**Crystals of two elements: phonon-limited hole mobility at 300 K, transverse speed of sound and Poisson's ratio**

Below are 13 crystals of two elements. Their phonon-limited hole mobility at 300 K, transverse speed of sound and Poisson's ratio come from calculations with r2SCAN in VASP. For the mobility, the bands were fitted to HSE06 in VASP, and the electron–phonon couplings come from a GGA in Quantum ESPRESSO.

```
crystal,structure,hole mobility at 300 K (cm²/(V s)),transverse speed of sound (km/s),Poisson's ratio
CdSe,wurtzite,37.98,1.643,0.3699
CdS,wurtzite,23.75,1.902,0.3714
InN,wurtzite,55.05,2.884,0.3199
GaP,zinc blende,246.01,3.727,0.2359
GaN,P4_2/mnm,66.14,3.913,0.2926
SiGe,zinc blende,1425.55,4.020,0.2053
GaN,wurtzite,62.24,4.345,0.2560
Si7Sn,P-4m2,2640.55,4.472,0.2198
ScN,P6_3/mmc,344.31,4.555,0.3082
GaN,rock salt,82.24,4.675,0.2249
BeS,zinc blende,136.73,5.412,0.2097
AlN,P4_2/mnm,69.67,5.860,0.2712
AlN,wurtzite,72.69,6.395,0.2393
```

Crystals with a higher phonon-limited hole mobility at 300 K mostly have a lower Poisson's ratio. This is a trend, not a strict rule. ScN does not fit the trend when compared with AlN (wurtzite). It has the higher phonon-limited hole mobility at 300 K of the two (344.31 cm²/(V s) and 72.69 cm²/(V s)). However, its Poisson's ratio is higher (0.3082 and 0.2393). Of all the crystals, Si7Sn has the highest phonon-limited hole mobility at 300 K (2640.55 cm²/(V s)). CdS has the lowest phonon-limited hole mobility at 300 K (23.75 cm²/(V s)).